The table covers 16 sheets that contain tantalum. Each row gives the work function and mean nearest-neighbour distance as calculated with PBEsol in GPAW 26.7.0.

```
crystal     work function (eV)  mean nearest-neighbour distance (Å)
Hf3TaSe8                  4.99                               2.6193
TaSnTe2S2                 4.94                               2.6105
TaMoTe2Se2                5.01                               2.6002
TaMoSe4                   5.46                               2.5431
TaW2MoSe8                 5.41                               2.5324
Ta2TeS3                   5.43                               2.5018
Ta3MoSe5S3                5.60                               2.4801
TiTaSe2S2                 5.70                               2.4752
TaWSe2S2                  5.62                               2.4563
TaMoSe2S2                 5.70                               2.4527
TaW2S6                    5.82                               2.4087
TaWMoS6                   5.78                               2.4028
TaNbCS2                   5.60                               2.3184
TaNbSe2O2                 5.93                               2.2484
TaMoO4                    7.31                               2.0377
TaNbO4                    6.92                               2.0175
```

Of all entries, TaMoO4 has the largest work function (7.31 eV), while the work function of TaSnTe2S2 is smallest (4.94 eV). The work function and the mean nearest-neighbour distance tend to move in opposite directions in this table.

TiTaSe2S2 and TaNbCS2 go against this: the work function of TiTaSe2S2 is larger (5.70 eV against 5.60 eV), yet its mean nearest-neighbour distance is larger (2.4752 Å against 2.3184 Å). The 3 crystals that contain oxygen have a mean work function of 6.72 eV, against 5.47 eV for the rest.